So we have 8 crystals of the CsCl type that contain palladium. For each, the table shows the Young's modulus, longitudinal speed of sound and elastic constant C12, calculated with PET-OMAD-S. The code was UPET.

| crystal | Young's modulus (GPa) | longitudinal speed of sound (km/s) | C12 (GPa) |
|---|---|---|---|
| CaPd | 50.8 | 3.808 | 53 |
| LiPd | 90.7 | 4.156 | 68 |
| LuPd | 93.1 | 3.512 | 79 |
| ScPd | 98.8 | 4.731 | 97 |
| InPd | 97.9 | 4.029 | 115 |
| GaPd | 89.4 | 4.293 | 134 |
| AlPd | 143.5 | 5.344 | 135 |
| BePd | 177.3 | 5.486 | 142 |

For the elastic constant C12, the two ends are BePd at 142 GPa and CaPd at 53 GPa. Put the longitudinal speed of sound next to the elastic constant C12. Mostly, when one goes up, so does the other. The trend isn't perfect. Compare CaPd with LuPd. Longitudinal speed of sound: 3.808 km/s and 3.512 km/s. Elastic constant C12: 53 GPa and 79 GPa. So CaPd has the higher longitudinal speed of sound, but its elastic constant C12 is lower. Follow one element down its group: AlPd 135 GPa, GaPd 134 GPa, InPd 115 GPa. The elastic constant C12 decreases at every step.